## Lattice parameter a and Fermi velocity for a set of crystals of the Cu3Au type that contain platinum

The lattice parameter a and Fermi velocity listed here for 10 crystals of the Cu3Au type that contain platinum are calculated values (LAK, VASP). Unlike the other columns, the mean atomic mass is fixed by the formula alone.

| crystal | a (Å) | mean Fermi velocity (×10⁵ m/s) | mean atomic mass (u) |
|---|---|---|---|
| Pt3Sn | 4.08 | 3.10 | 176.0 |
| Pt3Rh | 3.97 | 3.36 | 172.0 |
| GaPt3 | 3.96 | 3.56 | 163.7 |
| AlPt3 | 3.93 | 3.88 | 153.1 |
| InPt3 | 4.08 | 4.02 | 175.0 |
| AgPt3 | 4.05 | 4.09 | 173.3 |
| ZnPt3 | 3.95 | 4.42 | 162.7 |
| FePt3 | 3.94 | 5.27 | 160.3 |
| PtRu3 | 3.87 | 5.99 | 124.6 |
| PtW3 | 3.99 | 6.60 | 186.7 |

In this table, a higher mean atomic mass usually comes with a larger lattice parameter a. Not every pair fits. Although the mean atomic mass of PtW3 is higher than that of InPt3 (186.7 u, 175.0 u), its lattice parameter a, 3.99 Å, is smaller than the 4.08 Å of InPt3. Going down the group in AlPt3 3.93 Å, GaPt3 3.96 Å, InPt3 4.08 Å, each substitution increases the lattice parameter a.